**Crystals that contain caesium and their computed mean nearest-neighbour distance, minimum direct gap and electronic permittivity**

Below are mean nearest-neighbour distance, minimum direct gap and electronic permittivity of 6 crystals that contain caesium. They come from PBE+D3(BJ) calculations run in Quantum ESPRESSO 7.5.

```
crystal	structure	mean nearest-neighbour distance (Å)	minimum direct gap (eV)	electronic relative permittivity
CsF	rock salt	3.022	5.76	2.333
CsCl	rock salt	3.482	5.00	2.426
CsBr	rock salt	3.632	4.40	2.578
CsI	rock salt	3.850	3.99	2.800
Cs2HgTe	Heusler	3.850	2.02	6.265
Cs2HgSe	Heusler	3.703	1.92	6.324
```

Ranking by the electronic permittivity turns the ranking by the minimum direct gap exactly upside down. Each step down the group in CsF 2.333, CsCl 2.426, CsBr 2.578, CsI 2.800 brings a rise in the electronic permittivity. For the electronic permittivity, CsF marks the low end of the table and Cs2HgSe the high end.